For 8 crystals of three elements, we calculated mean nearest-neighbour distance and density with CHGNet 0.3.0 as implemented in the chgnet package, and the results are collected below. The mean atomic mass in the table is not a calculated result: it follows directly from the chemical formula.

| crystal | structure | mean nearest-neighbour distance (Å) | mean atomic mass (u) | density (g/cm³) |
|---|---|---|---|---|
| ZrWC | P3m1 | 2.1849 | 95.69 | 11.001 |
| NbInO4 | P2/c | 1.9842 | 45.29 | 5.944 |
| Mg6CuSn | Amm2 | 2.9210 | 41.01 | 3.198 |
| In2SbAs | R3m | 2.7214 | 106.58 | 5.412 |
| In6WO12 | R-3 | 2.0543 | 56.04 | 7.258 |
| In3SbP2 | Imm2 | 2.6197 | 88.03 | 5.015 |
| Mg2SeS | P3m1 | 2.5074 | 39.91 | 2.637 |
| Ta3SiC4 | P-43m | 1.9771 | 77.37 | 9.647 |

The mean nearest-neighbour distance runs from 1.9771 Å for Ta3SiC4 up to 2.9210 Å for Mg6CuSn. There is a clear tendency in the table for a higher density to come with a smaller mean nearest-neighbour distance. The tendency does not hold for ZrWC and NbInO4. The density is 11.001 g/cm³ for ZrWC and 5.944 g/cm³ for NbInO4, while the mean nearest-neighbour distance is 2.1849 Å and 1.9842 Å respectively, so the mean nearest-neighbour distance of ZrWC is larger. Likewise, when we compare In2SbAs with Mg2SeS, we see a higher density for In2SbAs (5.412 g/cm³ vs. 2.637 g/cm³) together with a larger mean nearest-neighbour distance (2.7214 Å vs. 2.5074 Å).